# Point defects in crystals that contain tin: distance to the site's neighbours, substitution energy and maximum gap near the Fermi level

Using the unnamed code with rVV10, we obtained the distance to the site's neighbours, substitution energy and maximum gap near the Fermi level of 7 point defects in crystals that contain tin, listed in the table below.

| crystal | crystal structure | defect | mean distance to neighbours (Å) | substitution energy (eV) | max. gap near the Fermi level (eV) |
|---|---|---|---|---|---|
| SnSb2Te4 | R-3m | I-doped, cell of 28 atoms | 3.2592 | -0.2 | 0.3 |
| Ge7SnSe8 | Cm | Cl-doped, cell of 32 atoms | 2.8960 | -0.1 | 0.7 |
| SnS2 | P6_3mc | Pt-doped, cell of 24 atoms | 2.4472 | -0.1 | 0.8 |
| GeSnI2Br2 | P2/m | Ga-doped, cell of 24 atoms | 3.0015 | 0.7 | 1.2 |
| GeSnBi4Te8 | C2/m | P-doped, cell of 28 atoms | 2.7833 | 1.1 | 0.4 |
| Ge3SnSe3S | Pm | As-doped, cell of 32 atoms | 2.6750 | 1.4 | 0.4 |
| GeSnO2 | P4/nmm | N-doped, cell of 32 atoms | 2.0532 | 3.6 | 0.9 |

As the distance to the site's neighbours grows, the substitution energy tends to fall, though not in every case. P-doped GeSnBi4Te8 and Pt-doped SnS2 go against this tendency. P-doped GeSnBi4Te8 has the larger distance to the site's neighbours (2.7833 Å against 2.4472 Å), yet its substitution energy, 1.1 eV, is higher than that of Pt-doped SnS2, -0.1 eV. No crystal in the table exceeds the distance to the site's neighbours of I-doped SnSb2Te4, and none falls below that of N-doped GeSnO2. Defect energies are given for neutral defects, with atoms exchanged with the pure elements.